Calculated Young's modulus and Poisson's ratio of crystals that contain cadmium

The table below collects the calculated Young's modulus and Poisson's ratio of 14 crystals that contain cadmium, obtained with PET-MAD-S 1.6+D3(BJ) in UPET. Unlike the other columns, the mean atomic mass comes from the formula, not from the calculations.

| crystal | structure | Young's modulus (GPa) | Poisson's ratio | mean atomic mass (u) |
|---|---|---|---|---|
| La2CdNiO6 | R3 | 111 | 0.369 | 54 |
| Cd2SiGeAs4 | I-4 | 81 | 0.291 | 78 |
| Ga2CdS4 | spinel | 73 | 0.358 | 54 |
| ZnCdGeS4 | Imma | 70 | 0.355 | 54 |
| Zn2Cd2SeS3 | R3m | 57 | 0.352 | 66 |
| Zn2CdHgSe4 | R3m | 52 | 0.341 | 95 |
| Mg2Cd4TeS5 | P3m1 | 45 | 0.367 | 66 |
| MgCd7Te2Se2S4 | Pm | 41 | 0.366 | 85 |
| ZnCd4Te4Se | I-4m2 | 41 | 0.344 | 110 |
| CdAg2SiTe4 | I-42m | 38 | 0.365 | 108 |
| MgZnCd4Te6 | Cm | 37 | 0.348 | 109 |
| Cd3Br5Cl | Cm | 28 | 0.284 | 86 |
| Cs2CdCl2F2 | P4/mmm | 19 | 0.373 | 70 |
| CdHgI4 | P-4m2 | 15 | 0.322 | 137 |

As a rule, the Young's modulus tends to be lower where the mean atomic mass is higher. An exception appears with ZnCd4Te4Se and Cs2CdCl2F2. Although ZnCd4Te4Se has the higher mean atomic mass (110 u against 70 u), its Young's modulus of 41 GPa is higher than the 19 GPa of Cs2CdCl2F2. At the top of the range in Young's modulus stands La2CdNiO6 with 111 GPa, while CdHgI4, with 15 GPa, sits at the bottom.